**Data set of point defects in crystals that contain aluminium: change in volume per atom and distance to the site's neighbours**

Each row of the table is one of 8 point defects in crystals that contain aluminium, and the columns give its change in volume per atom and distance to the site's neighbours. The numbers were calculated in MACE 0.3.16 with MACE-MPA-0.

| crystal | crystal structure | defect | change in volume (%) | mean distance to neighbours (Å) |
|---|---|---|---|---|
| AlBiO3 | R3c | Sb-doped, cell of 40 atoms | 0.339 | 2.39 |
| InAlN2 | R-3m | 25% Sn | 0.078 | 2.28 |
| TiAl2O5 | Cmcm | Zn-doped, cell of 48 atoms | 1.737 | 2.10 |
| Ba5Al5Pb | P-6m2 | Ga-doped, cell of 33 atoms | -0.325 | 2.70 |
| Zr2AlC | P6_3/mmc | Cl-doped, cell of 32 atoms | 1.856 | 2.50 |
| Al3Ag | P4/mmm | 8.33% Si, −1% biaxial strain in the (001) plane | -0.323 | 2.86 |
| AlGa3PN3 | P3m1 | O-doped, cell of 32 atoms | 1.017 | 2.08 |
| Al2GaAs3 | C2/m | Pb-doped, cell of 30 atoms | 3.127 | 2.90 |

Of the crystals listed, Pb-doped Al2GaAs3 has the largest distance to the site's neighbours (2.90 Å) and O-doped AlGa3PN3 the smallest (2.08 Å). The change in volume per atom and the distance to the site's neighbours do not follow each other in any clear way here.